The table holds calculated gap between filled and empty levels, outward shift of the neighbours and maximum shift of a host atom of 8 point defects in crystals that contain oxygen. Method: PBEsol. Program: VASP 6.6.1.

| crystal | crystal structure | defect | gap between filled and empty levels (eV) | mean outward shift of neighbours (Å) | max. shift of a host atom (Å) |
|---|---|---|---|---|---|
| Mg4ZnO5 | C2/m | O vacancy (next to 4 Mg and 2 Zn), cell of 29 atoms | 2.80 | -0.047 | 0.320 |
| Mg3ZnO4 | Pm-3m | Mg-on-Zn antisite, cell of 32 atoms | 2.58 | -0.025 | 0.025 |
| AlInO3 | R32 | In-on-Al antisite, cell of 40 atoms | 2.39 | 0.163 | 0.227 |
| Li2WO4 | spinel | O vacancy, cell of 27 atoms | 2.09 | 0.565 | 0.566 |
| MgZnO2 | P3m1 | O vacancy (next to 4 Zn), cell of 31 atoms | 1.96 | -0.185 | 0.290 |
| MgZn2O3 | P-3m1 | O vacancy (next to 6 Zn), cell of 23 atoms | 1.25 | -0.079 | 0.450 |
| FeBO3 | R-3c | B-on-Fe antisite, cell of 40 atoms | 0.65 | -0.072 | 0.334 |
| ScAlIn2O6 | P-6m2 | Sc vacancy, cell of 39 atoms | 0.00 | 0.071 | 0.536 |

Sorting by outward shift of the neighbours gives no clear order in the gap between filled and empty levels. The O vacancy in Li2WO4 has the largest outward shift of the neighbours in the table, 0.565 Å. The smallest outward shift of the neighbours belongs to the O vacancy in MgZnO2, with -0.185 Å. 4 crystals contain zinc. Their mean outward shift of the neighbours is -0.084 Å. For the others it is 0.182 Å.